We take 10 crystals of space group Pmm2 and compare their maximum zone-centre phonon frequency without LO shift and transverse speed of sound, calculated with PBEsol using VASP 6.6.1.

\begin{tabular}{lrr}
\hline
crystal & max. phonon at Γ, no LO shift (cm⁻¹) & transverse speed of sound (km/s) \\
\hline
MgMnTeSe & 267.0 & 1.7 \\
ScAuTeS & 348.7 & 1.9 \\
In4Sb3P & 289.4 & 2.0 \\
In3BAs2P2 & 583.4 & 2.3 \\
ScAgTeS & 317.3 & 2.3 \\
Be3CdTe3Se & 514.6 & 2.4 \\
AlInSbP & 366.1 & 2.5 \\
ScCuTeS & 399.9 & 2.6 \\
Be3HgSe2S2 & 592.8 & 2.8 \\
BaCaZr2O6 & 744.2 & 3.6 \\
\hline
\end{tabular}

On the whole, the crystals with a higher maximum zone-centre phonon frequency without LO shift are also the ones with a higher transverse speed of sound. In3BAs2P2 breaks this: its maximum zone-centre phonon frequency without LO shift is higher than that of AlInSbP, 583.4 cm⁻¹ against 366.1 cm⁻¹, yet its transverse speed of sound is lower, 2.3 km/s against 2.5 km/s. Averaged over the 5 crystals that contain tellurium, the transverse speed of sound is 2.2 km/s, against 2.6 km/s for the rest. Swap one element for the next one down the group and the transverse speed of sound goes down: ScCuTeS 2.6 km/s, ScAgTeS 2.3 km/s, ScAuTeS 1.9 km/s.